This page collects calculated mean nearest-neighbour distance, density and formation energy for 13 crystals of space group Cm. The calculations used LDA in CP2K. The mean atomic mass is not a calculated result. It follows from the formula.

```
crystal        mean atomic mass (u)  mean nearest-neighbour distance (Å)  density (g/cm³)  formation energy (eV/atom)
MgSnO2                           44                                2.043             4.40                     -1.9384
AlGaIn3AsP4                      64                                2.411             4.58                     -0.3180
MgZn2O3                          34                                1.955             4.85                     -2.0087
SiGe2Sn                          73                                2.445             5.12                      0.0682
Si5Ge3PbC3                       50                                2.040             5.22                      0.3970
In4SbAsP2                        90                                2.572             5.40                     -0.1651
MnZnTe2                          94                                2.615             5.56                     -0.1709
AlInO3                           38                                1.883             5.85                     -2.4313
AlGa2Tl3Se3S3                    93                                2.486             6.25                     -0.4258
Bi2Sb2TeSe2S3                   104                                2.647             6.71                     -0.2465
GaInN2                           53                                1.991             6.71                     -0.4520
PbTe3S                          124                                2.834             6.83                     -0.0650
Bi4Te3S3                        131                                2.910             7.66                     -0.2726
```

Of all entries, Bi4Te3S3 has the largest mean nearest-neighbour distance, 2.910 Å. AlInO3 has the smallest one, 1.883 Å. On the whole, the mean nearest-neighbour distance is larger in crystals whose mean atomic mass is higher. The tendency does not hold for GaInN2 compared with MgSnO2. GaInN2 has the higher mean atomic mass, 53 u against 44 u. Its mean nearest-neighbour distance of 1.991 Å is still smaller than the 2.043 Å of MgSnO2. Volumes from LDA tend to be a little too small. As a result, densities are a little too high.